# Sheets that contain sulfur: electron affinity, effective electron mass and effective hole mass

Here we have 10 sheets that contain sulfur, and for each one the electron affinity, effective electron mass and effective hole mass were calculated with LDA, using CP2K.

| crystal | form | electron affinity (eV) | electron mass (mₑ) | hole mass (mₑ) |
|---|---|---|---|---|
| Sc2TeSeS | single layer | 4.894 | 0.706 | 0.16 |
| GeS | single layer | 3.543 | 0.187 | 0.21 |
| TiSn2S6 | 2 layers | 6.109 | 0.592 | 0.31 |
| Bi2Sb2Te5S | single layer | 4.601 | 0.099 | 0.42 |
| ZrS3 | single layer | 4.988 | 0.506 | 0.43 |
| MoS2 | 5 layers | 4.470 | 0.592 | 0.60 |
| As2Te2S | 3 layers | 4.181 | 0.079 | 1.15 |
| MoS3 | single layer | 5.560 | 1.249 | 1.30 |
| InS | 2 layers | 4.862 | 0.199 | 2.46 |
| GaS | 2 layers | 3.975 | 0.505 | 3.20 |

Looking across the table, a larger effective electron mass tends to come with a larger electron affinity. Compare GaS with Bi2Sb2Te5S. The effective electron mass is larger for GaS (0.505 mₑ against 0.099 mₑ), but the electron affinity of GaS is smaller (3.975 eV against 4.601 eV). Comparing GeS with As2Te2S gives another case that breaks the pattern, since GeS has the larger effective electron mass, 0.187 mₑ compared with 0.079 mₑ, and yet its electron affinity of 3.543 eV is smaller than the 4.181 eV of As2Te2S. TiSn2S6 comes out with the largest electron affinity in the table, 6.109 eV, while GeS has the smallest, 3.543 eV.